The table below lists the formation energy and minimum optical phonon frequency of 9 crystals that contain gallium, calculated at the PBEsol level with the unnamed code. The mean atomic mass is not a calculated result but follows directly from the chemical formula.

| crystal | formation energy (eV/atom) | mean atomic mass (u) | min. optical phonon at Γ (cm⁻¹) |
|---|---|---|---|
| ScGaO3 (R-3) | -2.7405 | 32.5 | 169.48 |
| AlGa3P4 (P3m1) | -0.4429 | 45.0 | 62.93 |
| Ga7As3P4 (R3) | -0.3659 | 59.8 | 85.29 |
| GaCuHg2Se4 (I-4) | -0.3319 | 106.3 | 29.66 |
| AlGaSbP (P3m1) | -0.2493 | 62.4 | 60.33 |
| SrAl2Ga2 (P-3m1) | -0.1824 | 56.2 | 95.72 |
| Al2Ga3Sb4As (Imm2) | -0.1433 | 82.5 | 44.23 |
| AlGa5Sb6 (P3m1) | -0.1181 | 92.2 | 28.47 |
| Zn3Ga2 (R-3m) | 0.1132 | 67.1 | 55.36 |

The minimum optical phonon frequency ranges from 28.47 cm⁻¹ for AlGa5Sb6 to 169.48 cm⁻¹ for ScGaO3. A lower mean atomic mass is mostly found in crystals whose minimum optical phonon frequency is higher. Not all pairs follow the trend. For Ga7As3P4, the minimum optical phonon frequency is higher than for AlGa3P4 (85.29 cm⁻¹ against 62.93 cm⁻¹), while the mean atomic mass of Ga7As3P4 (59.8 u) is higher than that of AlGa3P4 (45.0 u). For the 3 crystals that contain antimony, the mean minimum optical phonon frequency amounts to 44.34 cm⁻¹, whereas the other crystals have a mean of 83.07 cm⁻¹.